**Computed volume per atom and effective hole mass for a set of crystals of space group R3**

For 14 crystals of space group R3, the volume per atom and effective hole mass were computed with PBEsol using GPAW, and the results are collected in the following table.

| crystal | volume per atom (Å³) | hole mass (mₑ) |
|---|---|---|
| SrCa2Ga3Ge3H3 | 17.708 | 0.264 |
| Zn6TeSeS4 | 21.009 | 0.346 |
| Ag6AsPS6 | 20.333 | 0.510 |
| LaLuYScO6 | 15.578 | 1.298 |
| Al2S3 | 20.960 | 1.365 |
| ScAlIn2O6 | 11.315 | 1.536 |
| Al2SnPbO6 | 10.938 | 1.771 |
| ScAlSnPbO6 | 11.942 | 1.796 |
| Lu2ScAlO6 | 11.668 | 1.808 |
| LuScAlInO6 | 11.458 | 1.960 |
| Cd2GeSnO6 | 11.342 | 2.003 |
| Al3InO6 | 9.535 | 2.092 |
| LuAlGa2O6 | 10.310 | 2.150 |
| TiZn2GeO6 | 9.881 | 3.067 |

Of the crystals listed, TiZn2GeO6 has the largest effective hole mass, 3.067 mₑ, and SrCa2Ga3Ge3H3 has the smallest effective hole mass, 0.264 mₑ. An inverse relation between volume per atom and effective hole mass is observed: a larger volume per atom mostly goes with a smaller effective hole mass. Compare Lu2ScAlO6 and ScAlIn2O6: the volume per atom is larger for Lu2ScAlO6 (11.668 Å³ against 11.315 Å³), whereas the effective hole mass of Lu2ScAlO6 is larger (1.808 mₑ against 1.536 mₑ). This does not follow the tendency. The mean effective hole mass is 1.948 mₑ among the 10 crystals that contain oxygen and 0.621 mₑ among those that do not.